This exercise uses 15 crystals that contain silicon. Their effective hole mass, effective electron mass and minimum direct gap come from calculations with PBE in VASP. The atomic positions and cells had already been relaxed with PBEsol. The mean atomic mass needs no calculation of the crystal. The formula is enough.

```
crystal        structure  hole mass (mₑ)  electron mass (mₑ)  mean atomic mass (u)  minimum direct gap (eV)
TiSiN2O               Cm            1.60               1.728                  24.0                     2.10
Si6GeSnO16            C2            3.36               0.787                  25.7                     3.96
Si3GeO8               P3            1.92               0.621                  23.7                     4.76
SiGeO4              P2_1            2.77               0.569                  27.5                     3.97
Y2Si2O7             C2/m            2.53               0.530                  31.5                     4.97
SiGe3O8               C2            2.83               0.504                  31.2                     3.80
Si3GeO8             C2/m            1.28               0.426                  23.7                     3.76
Si2P2O            Cmc2_1            0.71               0.426                  26.8                     1.57
HfSiGe2O8             Pm            1.56               0.404                  40.0                     1.88
HfSiSn2O8           Cmm2            1.65               0.317                  47.7                     2.09
Si2GeSnO8           Imm2            1.35               0.305                  31.3                     2.59
Ba4AlGa3Si4H4       P3m1            0.49               0.300                  56.4                     1.02
Si4GeSn             Imm2            0.16               0.290                  50.6                     0.31
Li2CdSiSe4           I-4            0.93               0.265                  58.8                     2.56
SiGe2PbO8           Cmm2            1.49               0.198                  42.4                     0.81
```

The effective electron mass and the mean atomic mass mostly move in opposite ways. A crystal with a larger effective electron mass usually has a lower mean atomic mass. Not every pair follows the trend. Take SiGeO4 and Si3GeO8 (C2/m), with an effective electron mass of 0.569 mₑ and 0.426 mₑ. The mean atomic mass values are 27.5 u and 23.7 u. So the mean atomic mass of SiGeO4 is higher, against the trend. Of all the crystals, TiSiN2O has the largest effective electron mass. It is 1.728 mₑ. At the other end stands SiGe2PbO8, with 0.198 mₑ. Si2GeSnO8 and Ba4AlGa3Si4H4 have nearly the same effective electron mass, 0.305 mₑ and 0.300 mₑ. Their mean atomic mass differs clearly: 31.3 u against 56.4 u.